In a series of unnamed-code calculations with revPBE+D3(BJ), the volumes per atom were determined for 9 crystals with the rock-salt structure, and the table summarizes the outcome. The column giving the mean atomic mass is determined by the formula of each crystal rather than by the calculations.

```
crystal  volume per atom (Å³)  mean atomic mass (u)
NaI                     32.44                    75
LaS                     24.33                    85
BaO                     21.26                    77
MnSe                    18.14                    67
SrO                     17.13                    52
CaO                     13.67                    28
CoO                      9.64                    37
NiO                      9.27                    37
MgO                      9.24                    20
```

Of all the crystals listed, NaI shows the largest volume per atom (32.44 Å³) and MgO the smallest (9.24 Å³). The volume per atom and the mean atomic mass broadly rise together: crystals whose volume per atom is larger usually also have a higher mean atomic mass. One pair that departs from this trend is CaO and NiO. Although the volume per atom of CaO is larger (13.67 Å³ compared with 9.27 Å³), its mean atomic mass of 28 u is lower than the 37 u found for NiO. When one element is exchanged for the next one down its group, as in MgO 9.24 Å³, CaO 13.67 Å³, SrO 17.13 Å³, BaO 21.26 Å³, the volume per atom increases at each step. Splitting the table into the 6 crystals that contain oxygen and the rest, we obtain mean volume per atom values of 13.37 Å³ and 24.97 Å³, respectively.